We calculated the minimum direct gaps of 12 crystals of three elements with PBE0+D3(BJ)-ATM, using the unnamed plane-wave code. The results are shown in the table below. Before these calculations, the crystal structures had been relaxed with PBE. The mean atomic mass is given for reference. It follows from the formula and is not something the calculations produce.

| crystal | structure | minimum direct gap (eV) | mean atomic mass (u) |
|---|---|---|---|
| ZnHg4S5 | R3m | 1.25 | 103 |
| ZrHfSe4 | P-4m2 | 1.75 | 98 |
| Na3AuI4 | R-3m | 3.17 | 97 |
| Na3CuI4 | R-3m | 4.02 | 80 |
| In5AsP4 | R3m | 1.44 | 77 |
| Na3LiI4 | R-3m | 5.36 | 73 |
| ZrHfO4 | P-4m2 | 6.75 | 56 |
| BiPO4 | I4_1/amd | 6.58 | 51 |
| LuPO4 | I4_1/amd | 8.46 | 45 |
| TiSe2O6 | P2_1/c | 4.79 | 34 |
| Si4SnC5 | R3m | 4.31 | 29 |
| ScPO4 | I4_1/amd | 7.65 | 23 |

Among these crystals, the minimum direct gap is largest for LuPO4, where it reaches 8.46 eV. It is smallest for ZnHg4S5, at 1.25 eV. As a rule, crystals with a higher mean atomic mass have a smaller minimum direct gap, though the rule does not hold in every case. We can see an exception when we compare ZrHfO4 with Si4SnC5. ZrHfO4 has the higher mean atomic mass (56 u against 29 u), and yet its minimum direct gap of 6.75 eV is larger than the 4.31 eV of Si4SnC5. Taking the mean minimum direct gap over the 5 crystals that contain oxygen gives 6.85 eV. For the remaining crystals, the mean is 3.04 eV.